The table below lists the volume per atom and formation energy of 13 crystals that contain antimony, all calculated with PBE+D3(BJ) in VASP 6.6.1.

```
crystal	volume per atom (Å³)	formation energy (eV/atom)
SbI4 (Imma)	38.414	-0.4943
Bi3Sb3Te6Se2S (Cm)	30.381	-0.2496
Sb2Te3 (C2/c)	29.757	-0.0213
Bi4Sb3AsTe6Se6 (Pm)	29.231	-0.2507
Sb4Te3Se3 (Pmn2_1)	28.832	-0.1648
Nb2BiSbCl16 (C2)	28.695	-1.2110
Bi2Sb2Se5S (Pm)	26.810	-0.3401
Al2SbAs (Pmc2_1)	25.808	-0.2177
Sb2S3 (R-3m)	23.605	-0.3389
NbAlSb2Cl2 (P2/m)	23.118	-0.3853
Mo2SbTe3 (P3m1)	22.135	0.1626
BSb2AsP2 (Cm)	21.794	0.1979
NbSbO4 (P-6m2)	13.003	-1.4206
```

There is no obvious trend linking volume per atom to formation energy among these crystals. Compare Sb4Te3Se3 and Nb2BiSbCl16: nearly equal in volume per atom (28.832 Å³ and 28.695 Å³), they differ clearly in formation energy (-0.1648 eV/atom and -1.2110 eV/atom). Averaged over the 3 crystals that contain niobium, the volume per atom comes to 21.605 Å³. For the others it is 27.677 Å³.